## Computed elastic constant C11, minimum optical phonon frequency and minimum direct gap for a set of crystals with the Heusler structure

The following table contains calculated values of elastic constant C11, minimum optical phonon frequency and minimum direct gap for 7 crystals with the Heusler structure. The calculations were carried out in GPAW 26.7.0 with r2SCAN.

| crystal | C11 (GPa) | min. optical phonon at Γ (cm⁻¹) | minimum direct gap (eV) |
|---|---|---|---|
| CsNa2Bi | 36 | 56.0 | 0.653 |
| CsNa2As | 46 | 68.4 | 1.186 |
| CsNa2P | 50 | 89.0 | 1.543 |
| NaLi2As | 66 | 152.6 | 2.263 |
| NaLi2P | 76 | 188.5 | 3.004 |
| Cs2IBr | 26 | 52.7 | 4.848 |
| Cs2BrCl | 33 | 59.5 | 5.565 |

- In general, the minimum optical phonon frequency tends to be higher where the elastic constant C11 is higher. This is a tendency, not a strict rule.
- An exception to this tendency is formed by CsNa2Bi and Cs2BrCl. The elastic constant C11 of CsNa2Bi is higher (36 GPa against 33 GPa), yet its minimum optical phonon frequency (56.0 cm⁻¹) is lower than that of Cs2BrCl (59.5 cm⁻¹).
- Of all crystals in the table, NaLi2P has the highest minimum optical phonon frequency, 188.5 cm⁻¹, while Cs2IBr has the lowest minimum optical phonon frequency, 52.7 cm⁻¹.